Density of states near the Fermi level and defect formation energy of gallium interstitials

The table lists the density of states near the Fermi level and defect formation energy of 8 gallium interstitials, calculated with r2SCAN in VASP.

| crystal | crystal structure | defect | DOS within 0.4 eV of the Fermi level (states/eV per atom) | defect formation energy (eV) |
|---|---|---|---|---|
| Hf5Ga3 | P6_3/mcm | Ga interstitial, cell of 33 atoms | 0.684 | 0.25 |
| GaInTe2 | R-3m | Ga interstitial, cell of 29 atoms | 0.388 | 1.02 |
| Sr2AlGa3Au4 | P-4m2 | Ga interstitial, cell of 31 atoms | 0.379 | 1.42 |
| Ga3In2Sb5 | R3m | Ga interstitial, cell of 31 atoms | 0.196 | 1.90 |
| Ga2SbAs | P3m1 | Ga interstitial, cell of 37 atoms | 0.180 | 2.01 |
| GaBAsP | P3m1 | Ga interstitial, cell of 37 atoms | 0.114 | 2.47 |
| Ga3Pt2 | P-3m1 | Ga interstitial, cell of 31 atoms | 0.227 | 2.92 |
| Ga5PN4 | R3m | Ga interstitial, cell of 31 atoms | 0.100 | 4.74 |

The defect formation energy tends to fall as the density of states near the Fermi level rises across the table. The Ga interstitial in Ga3Pt2 and the Ga interstitial in Ga2SbAs are one exception. The Ga interstitial in Ga3Pt2 has the higher density of states near the Fermi level of the two, 0.227 states/eV per atom compared with 0.180 states/eV per atom, while its defect formation energy, 2.92 eV, is higher than that of the Ga interstitial in Ga2SbAs, 2.01 eV. The density of states near the Fermi level is highest for the Ga interstitial in Hf5Ga3, at 0.684 states/eV per atom, and lowest for the Ga interstitial in Ga5PN4, at 0.100 states/eV per atom.

The defects considered are neutral. Their energies are given with respect to exchange of atoms with the pure elements.